Here we look at 14 crystals of space group R-3m. For each one, the table gives the elastic constant C33 and mean nearest-neighbour distance, calculated with PET-OMat-S using UPET. Calculations of this kind do not tell us whether all of these crystals can actually be made. Some of them exist only on paper.

```
crystal     C33 (GPa)  mean nearest-neighbour distance (Å)
MnNiTe2          70.5                                2.726
NiCu2Ag         220.5                                2.538
HgPbTe2          51.1                                3.149
AuAsO2          270.3                                2.096
Nb3Al4C6        376.1                                2.076
FePd            311.4                                2.675
Ge8Te4SeS3       62.3                                2.829
YInP2           121.4                                2.791
Al2Co3Cu3       317.2                                2.433
Al4In            79.6                                2.858
Ti3Mo2N5        407.3                                2.123
Nb6MoN7         301.2                                2.201
Li4InAuPb2       75.6                                2.842
CrIn2FeCu4      201.9                                2.636
```

Of all the crystals in the table, HgPbTe2 has the largest mean nearest-neighbour distance, at 3.149 Å, and Nb3Al4C6 has the smallest mean nearest-neighbour distance, at 2.076 Å. Comparing any two crystals in the table, the one with the higher elastic constant C33 will usually have the smaller mean nearest-neighbour distance. This is a general pattern rather than a rule without exceptions. Al2Co3Cu3 does not follow this pattern. Its elastic constant C33 of 317.2 GPa is higher than the 270.3 GPa of AuAsO2, yet its mean nearest-neighbour distance, 2.433 Å, is larger than that of AuAsO2 (2.096 Å). We find another exception in FePd and NiCu2Ag. Although the elastic constant C33 is higher for FePd (311.4 GPa) than for NiCu2Ag (220.5 GPa), the mean nearest-neighbour distance of FePd, 2.675 Å, is larger than that of NiCu2Ag, which is 2.538 Å.